The table below gives surface energy and mean nearest-neighbour distance for 13 films with (110) faces that contain nitrogen, calculated with PET-OMAD-S using UPET.

| crystal | crystal structure | film | surface energy (J/m²) | mean nearest-neighbour distance (Å) |
|---|---|---|---|---|
| YInN2(110) | P4/mmm | 11.9 Å | 0.94 | 2.3319 |
| ScInN2(110) | P4/mmm | 4.6 Å | 1.02 | 2.1806 |
| ScAlN2(110) | P4/mmm | 15.0 Å | 1.14 | 2.0929 |
| YSc4N5(110) | I4/mmm | 9.1 Å | 1.17 | 2.1871 |
| HfNF(110) | half-Heusler | 5.4 Å | 1.26 | 2.1465 |
| ZrTi2CN2(110) | I4/mmm | 8.8 Å | 1.26 | 2.0839 |
| ZrTi2N3(110) | I4/mmm | 8.7 Å | 1.26 | 2.0641 |
| Zr2HfN3(110) | I4/mmm | 6.8 Å | 1.43 | 2.2081 |
| HfTiCN(110) | P4/mmm | 8.8 Å | 1.65 | 2.1372 |
| GaN(110) | zinc blende | 9.7 Å | 1.87 | 1.9062 |
| Sc4AlN5(110) | I4/m | 9.8 Å | 2.15 | 2.0862 |
| AlN(110) | zinc blende | 10.8 Å | 2.36 | 1.8559 |
| BN(110) | zinc blende | 7.6 Å | 3.03 | 1.5087 |

As a rule, the surface energy is lower where the mean nearest-neighbour distance is larger. This is a tendency, not a strict law. Compare Zr2HfN3(110) with ScAlN2(110). Although Zr2HfN3(110) has the larger mean nearest-neighbour distance (2.2081 Å, against 2.0929 Å), its surface energy of 1.43 J/m² is higher than the 1.14 J/m² of ScAlN2(110). The largest mean nearest-neighbour distance here is that of YInN2(110), 2.3319 Å, and the smallest is that of BN(110), 1.5087 Å. With mean nearest-neighbour distances of 2.0641 Å and 2.0862 Å, ZrTi2N3(110) and Sc4AlN5(110) are nearly alike in this respect. Their surface energies, however, are 1.26 J/m² and 2.15 J/m².